Ionisation energy, electron affinity and band gap for a set of films with (11-20) faces that contain arsenic

Calculations with PBE+D3 in SIESTA 5.4.2 were carried out for 7 films with (11-20) faces that contain arsenic, and the resulting ionisation energy, electron affinity and band gap are tabulated below. Before the values were computed, the structures were relaxed with PBE.

```
crystal             crystal structure    film  ionisation energy (eV)  electron affinity (eV)  band gap (eV)
AlIn4As4P(11-20)                  R3m   6.4 Å                   5.026                   4.407          0.619
AlGa3Sb2As2(11-20)               P3m1   6.3 Å                   4.912                   4.376          0.535
Ga5As3P2(11-20)                   R3m   8.0 Å                   5.005                   3.804          1.202
AlInAs2(11-20)                    R3m   8.4 Å                   5.109                   3.792          1.317
Al2AsP(11-20)                    P3m1  11.9 Å                   5.380                   3.734          1.646
Al5As4P(11-20)                    R3m   4.0 Å                   5.611                   3.548          2.063
Al2In3SbAs4(11-20)                R3m   4.3 Å                   5.177                   3.473          1.704
```

The ionisation energy ranges from 4.912 eV for AlGa3Sb2As2(11-20) to 5.611 eV for Al5As4P(11-20). Crystals with a higher ionisation energy are generally found to have a larger band gap as well, although the trend is not followed in every case. The trend does not hold for AlIn4As4P(11-20) and Ga5As3P2(11-20): although AlIn4As4P(11-20) has the higher ionisation energy of the two (5.026 eV against 5.005 eV), its band gap of 0.619 eV is smaller than the 1.202 eV of Ga5As3P2(11-20).